Maximum atomic spin moment and volume per atom of crystals of four elements

Below are the maximum atomic spin moment and volume per atom of 12 crystals of four elements. We calculated them with PBE, using VASP. One column is different: the mean atomic mass is taken from the formula, not from the calculations.

| crystal | structure | mean atomic mass (u) | max. spin moment of an atom (μB) | volume per atom (Å³) |
|---|---|---|---|---|
| Ca3Mn2Zn2As4 | C2/m | 60.1 | 3.35 | 21.8 |
| Sc2FeNiO6 | R3 | 30.0 | 3.07 | 10.7 |
| Ga2Fe3Co3Ag2 | P4mm | 70.0 | 2.79 | 13.5 |
| Na4ZnFe3As4 | Pmm2 | 52.0 | 2.56 | 19.0 |
| V2CuAuTe4 | P-6m2 | 109.1 | 2.06 | 27.9 |
| Sc2GaFe12Ge11 | P-6m2 | 62.6 | 1.84 | 13.7 |
| Hf2CoPd3Si4 | C222 | 84.8 | 0.69 | 15.3 |
| CaTi4Cu3O12 | Im-3 | 30.7 | 0.56 | 10.4 |
| Zr2ZnNi2Ge | Amm2 | 73.0 | 0.33 | 15.4 |
| K2LiCoP2 | Ibam | 34.3 | 0.01 | 21.8 |
| Ta2V2Ni2C | I-4m2 | 84.7 | 0.00 | 12.9 |
| V4Ni2RuGe8 | P-4m2 | 66.9 | 0.00 | 14.9 |

For the 4 crystals that contain iron, the maximum atomic spin moment averages 2.56 μB. For all the others it averages 0.88 μB. These crystals show no clear relation between mean atomic mass and maximum atomic spin moment.